Crystals of space group P4/nmm: band gaps

The table lists the band gaps of 8 crystals of space group P4/nmm. The values were calculated with G0W0@PBE in VASP 6.6.1. All structures were first relaxed with PBE+D3(BJ). The values were then calculated on these structures. Unlike the other values, the mean atomic mass follows directly from the formula.

```
crystal  band gap (eV)  mean atomic mass (u)
BiBrO            3.072                101.63
BiClO            3.561                 86.81
LiHO             7.476                  7.98
CuBr             1.885                 71.72
Bi2Te2O          0.915                137.83
BaO              4.635                 76.66
PbO              1.809                111.60
BiIO             2.518                117.29
```

Most crystals with a larger band gap show a lower mean atomic mass. BiBrO and CuBr are an exception. BiBrO has the larger band gap (3.072 eV against 1.885 eV). Yet its mean atomic mass is higher, at 101.63 u against 71.72 u. The band gap decreases steadily along the series BiClO 3.561 eV, BiBrO 3.072 eV, BiIO 2.518 eV.